The following table holds density, volume per atom and density of states near the Fermi level of 7 crystals of two elements, as computed with HSEsol in the unnamed code. The column of mean atomic mass comes from the chemical formula alone.

\begin{tabular}{lrrrrr}
\hline
crystal & structure & density (g/cm³) & volume per atom (Å³) & mean atomic mass (u) & DOS within 0.2 eV of the Fermi level (states/eV per atom) \\
\hline
NiGe & Pnma & 8.52 & 12.8 & 65.7 & 0.19 \\
AlRu & CsCl type & 8.25 & 12.9 & 64.0 & 0.61 \\
V2Ga & I4/mmm & 7.16 & 13.3 & 57.2 & 0.47 \\
VCo & CsCl type & 7.70 & 11.8 & 54.9 & 0.25 \\
NbN & WC type & 8.46 & 10.5 & 53.5 & 0.04 \\
Ti4Al3 & P6/mmm & 4.11 & 15.7 & 38.9 & 0.41 \\
VO2 & rutile & 4.83 & 9.5 & 27.6 & 0.03 \\
\hline
\end{tabular}

NiGe has the highest density in the table, at 8.52 g/cm³, and Ti4Al3 the lowest, at 4.11 g/cm³. The mean atomic mass and the density tend to rise together here: a higher mean atomic mass usually comes with a higher density.

V2Ga and NbN do not fit the tendency. With the higher mean atomic mass (57.2 u against 53.5 u), V2Ga still has the lower density (7.16 g/cm³ against 8.46 g/cm³). The larger volume per atom explains why V2Ga is less dense than NbN despite its heavier atoms. The volume per atom is 13.3 Å³ for V2Ga and 10.5 Å³ for NbN, and density equals mean atomic mass over volume per atom.